### Computed distance to the site's neighbours, change in volume per atom and substitution energy for point defects in crystals that contain platinum

Listed below are the distance to the site's neighbours, change in volume per atom and substitution energy of 8 point defects in crystals that contain platinum, as calculated with PBEsol in VASP 6.6.1.

<table>
<tr><th>crystal</th><th>crystal structure</th><th>defect</th><th>mean distance to neighbours (Å)</th><th>change in volume (%)</th><th>substitution energy (eV)</th></tr>
<tr><td>NdPt2</td><td>cubic Laves</td><td>Y-doped, cell of 24 atoms</td><td>3.200</td><td>-0.349</td><td>-0.2</td></tr>
<tr><td>AlPt</td><td>P2_13</td><td>Ag-doped, cell of 32 atoms</td><td>2.674</td><td>0.604</td><td>1.6</td></tr>
<tr><td>Al2PtRu</td><td>Heusler</td><td>Cu-doped, cell of 32 atoms</td><td>2.554</td><td>-0.404</td><td>2.0</td></tr>
<tr><td>PtRu</td><td>R-3m</td><td>Ag-doped, +1% biaxial strain in the (0001) plane, cell of 32 atoms</td><td>2.788</td><td>0.275</td><td>0.3</td></tr>
<tr><td>Hg2Pt</td><td>P4/mmm</td><td>Ni-doped, cell of 24 atoms</td><td>2.756</td><td>-1.454</td><td>0.4</td></tr>
<tr><td>PtSn2</td><td>fluorite</td><td>Sb-doped, cell of 24 atoms</td><td>2.816</td><td>0.304</td><td>0.5</td></tr>
<tr><td>PtIr</td><td>Pmmn</td><td>Au-doped, cell of 32 atoms</td><td>2.772</td><td>0.409</td><td>0.7</td></tr>
<tr><td>TlPt5Si</td><td>P4/mmm</td><td>Pb-doped, +2.25% biaxial strain in the (001) plane, cell of 28 atoms</td><td>2.900</td><td>0.185</td><td>-0.4</td></tr>
</table>

At the top end of the substitution energy range stands Cu-doped Al2PtRu with 2.0 eV. The bottom end is Pb-doped TlPt5Si with -0.4 eV. A higher substitution energy usually comes with a smaller distance to the site's neighbours in this table, with some exceptions. One exception is Y-doped NdPt2: its substitution energy is higher than that of Pb-doped TlPt5Si (-0.2 eV against -0.4 eV), yet its distance to the site's neighbours is larger, at 3.200 Å against 2.900 Å. Each defect is neutral, with its energy given for atoms exchanged with the pure elements.